For 11 ruthenium-doped crystals, the distance to the site's neighbours and change in volume per atom were calculated with PET-OMat-S in UPET 0.3.1. The results are given below.

```
crystal  crystal structure                                                               defect  mean distance to neighbours (Å)  change in volume (%)
LiNbF6                 R-3                                           Ru-doped, cell of 32 atoms                           1.8912                -4.017
TiIrO4                Cmmm                                           Ru-doped, cell of 24 atoms                           1.9813                -0.327
MgRh2O4             spinel                                           Ru-doped, cell of 28 atoms                           2.0759                -0.051
Si                 diamond                                           Ru-doped, cell of 54 atoms                           2.3283                -0.016
ZnS                 P6_3mc                                           Ru-doped, cell of 48 atoms                           2.3212                 0.004
PaIr3               P4/mmm  Ru-doped, +2.4% biaxial strain in the (001) plane, cell of 32 atoms                           2.8951                 0.008
Fe                    Fmmm  Ru-doped, −1.2% biaxial strain in the (110) plane, cell of 32 atoms                           2.5426                 0.430
Ti2MnFe             P4/mmm  Ru-doped, +1.5% biaxial strain in the (001) plane, cell of 32 atoms                           2.6272                 0.464
FeW3                 Fm-3m                                           Ru-doped, cell of 32 atoms                           2.6841                 0.525
FeGe                 P2_13                                           Ru-doped, cell of 32 atoms                           2.7109                 1.153
HfCoBi        half-Heusler                                           Ru-doped, cell of 24 atoms                           2.7254                 1.807
```

Ru-doped HfCoBi shows the largest change in volume per atom in the table (1.807 %). The smallest change in volume per atom belongs to Ru-doped LiNbF6 (-4.017 %). The distance to the site's neighbours mostly increases along with the change in volume per atom, with some exceptions. Ru-doped FeW3 is an exception to this: its change in volume per atom is larger than that of Ru-doped PaIr3 (0.525 % against 0.008 %), yet its distance to the site's neighbours is smaller (2.6841 Å against 2.8951 Å).